**Densities of crystals that contain carbon**

The densities of 8 crystals that contain carbon were calculated with r2SCAN. The program was the unnamed code. The results are in the table. The mean atomic mass needs no calculation of the crystal. The formula is enough.

| crystal | density (g/cm³) | mean atomic mass (u) |
|---|---|---|
| Si3Ge4Sn2C (Cm) | 4.89 | 62.4 |
| Nb4MoC2N3 (P-6m2) | 8.15 | 53.4 |
| Ti4InGeC2 (P-6m2) | 5.91 | 50.4 |
| Si2Ge3C (Imm2) | 4.49 | 47.7 |
| Si5Sn2C5 (Cm) | 3.32 | 36.5 |
| Si7C (R3) | 2.73 | 26.1 |
| MgZnC2N4 (P2/m) | 3.29 | 21.2 |
| Si2CO6 (C2) | 2.96 | 18.2 |

The density and the mean atomic mass mostly rise together. A crystal with a higher density usually has a higher mean atomic mass. The trend fails for Nb4MoC2N3 and Si3Ge4Sn2C. Their density values are 8.15 g/cm³ and 4.89 g/cm³. Their mean atomic mass values are 53.4 u and 62.4 u. The mean atomic mass of Nb4MoC2N3 is lower, although its density is higher.

Si3Ge4Sn2C has heavier atoms than Nb4MoC2N3, yet it is less dense. The reason is the volume per atom, which is 21.175 Å³ for Si3Ge4Sn2C and 10.875 Å³ for Nb4MoC2N3. Since density is mean atomic mass divided by this volume, the extra room decides the result. Split the table in two. The 5 crystals that contain silicon have a mean density of 3.68 g/cm³. The rest have 5.78 g/cm³.